We calculated formation energy, transverse speed of sound, longitudinal speed of sound and Young's modulus for 12 crystals of space group F-43m with PET-OMat-S. UPET was used for all runs. The results are listed below.

| crystal | formation energy (eV/atom) | transverse speed of sound (km/s) | longitudinal speed of sound (km/s) | Young's modulus (GPa) |
|---|---|---|---|---|
| Hf5SiN8 | -1.5108 | 3.054 | 5.85 | 239.90 |
| TaCo4W | -0.0969 | 2.963 | 5.37 | 304.04 |
| GaFe4S8 | -0.4306 | 2.866 | 4.95 | 87.24 |
| MnFeCoSn | -0.0151 | 2.797 | 5.32 | 185.16 |
| TiCu4W | 0.1831 | 2.471 | 4.90 | 164.64 |
| ScAlCdCu | -0.1976 | 2.396 | 4.61 | 88.62 |
| CaZnCr4S8 | -0.8780 | 2.371 | 5.43 | 53.69 |
| ReTeS | -0.4132 | 2.197 | 3.83 | 106.46 |
| Cu6BiPS8 | -0.1892 | 1.974 | 4.38 | 50.85 |
| ErScGaAu | -0.6930 | 1.498 | 3.42 | 58.01 |
| LaMgAlAu | -0.4914 | 1.405 | 3.37 | 38.26 |
| RbNdMgHg | 0.1211 | 1.300 | 2.48 | 24.98 |

For these crystals, the longitudinal speed of sound and the formation energy appear unrelated. The highest formation energy is found for TiCu4W, with 0.1831 eV/atom. The lowest is found for Hf5SiN8, with -1.5108 eV/atom. TaCo4W and CaZnCr4S8 are close in longitudinal speed of sound (5.37 km/s, 5.43 km/s) but not in formation energy (-0.0969 eV/atom, -0.8780 eV/atom).